Point defects in crystals that contain lanthanum: distance to the site's neighbours, change in volume per atom and maximum gap near the Fermi level

We calculated the distance to the site's neighbours, change in volume per atom and maximum gap near the Fermi level for 11 point defects in crystals that contain lanthanum using PBEsol in Quantum ESPRESSO 7.5, and the results are gathered in the table.

| crystal | crystal structure | defect | mean distance to neighbours (Å) | change in volume (%) | max. gap near the Fermi level (eV) |
|---|---|---|---|---|---|
| LaTeCl | Pnma | 12.5% Br | 3.5284 | -0.93 | 0.75 |
| La2O3 | P-3m1 | 11.1% Si | 2.9775 | 10.93 | 1.15 |
| CaLa2S4 | I-42d | Y-doped, cell of 28 atoms | 2.8950 | -0.90 | 1.85 |
| KLaTi2O6 | Pmm2 | Ba-doped, cell of 40 atoms | 2.8144 | 1.07 | 2.02 |
| LaAuO2 | P6_3/mmc | 25% Cd | 2.3528 | -3.38 | 1.66 |
| KLaO2 | R-3m | Y-doped, cell of 28 atoms | 2.3192 | -1.96 | 3.75 |
| LaYO3 | P3m1 | 3.7% N | 2.3060 | 0.15 | 3.18 |
| La2ScAlO6 | R-3 | Cd-doped, cell of 40 atoms | 2.1481 | 3.58 | 3.80 |
| La3ScO6 | R3 | Hf-doped, cell of 30 atoms | 2.1249 | -1.54 | 2.81 |
| La2Zr2O7 | Fd-3m | Hf-doped, cell of 44 atoms | 2.0841 | -0.09 | 3.92 |
| LaCuO2 | R-3m | Zn-doped, cell of 32 atoms | 1.8373 | 0.42 | 2.05 |

If you sort the entries by change in volume per atom, the maximum gap near the Fermi level does not follow any clear pattern. The change in volume per atom spans a range from -3.38 % for LaAuO2 with 25% Cd up to 10.93 % for La2O3 with 11.1% Si, which mark the smallest and largest values in the set.